Computed mean nearest-neighbour distance, longitudinal speed of sound and elastic constant C44 of selected crystals of space group P4/mmm

Listed are 9 crystals of space group P4/mmm together with their mean nearest-neighbour distance, longitudinal speed of sound and elastic constant C44. The values were calculated in CP2K with LDA.

| crystal | mean nearest-neighbour distance (Å) | longitudinal speed of sound (km/s) | C44 (GPa) |
|---|---|---|---|
| SnPb3Te3Se | 3.068 | 3.374 | 17.37 |
| CdHgTeSe | 2.901 | 3.486 | 20.59 |
| CdSnTeSe | 2.947 | 3.737 | 16.92 |
| MgHgTeSe | 2.875 | 3.748 | 22.46 |
| GeSnSe2 | 2.861 | 4.409 | 26.46 |
| NiCu2Hg | 2.603 | 4.540 | 79.12 |
| GaInS2 | 2.679 | 4.634 | 23.56 |
| Ge2SeS | 2.706 | 5.199 | 35.57 |
| ScAlN2 | 2.128 | 10.675 | 212.86 |

At the upper end of the longitudinal speed of sound values stands ScAlN2, with 10.675 km/s. At the lower end stands SnPb3Te3Se, with 3.374 km/s. The mean nearest-neighbour distance and the longitudinal speed of sound tend to move in opposite directions: where the mean nearest-neighbour distance is larger, the longitudinal speed of sound is mostly lower. An exception is Ge2SeS compared with NiCu2Hg: its mean nearest-neighbour distance is larger, 2.706 Å against 2.603 Å, yet its longitudinal speed of sound, 5.199 km/s, is higher than the 4.540 km/s of NiCu2Hg. Separating the 6 crystals that contain selenium from the others gives mean longitudinal speed of sound values of 3.992 km/s and 6.616 km/s respectively.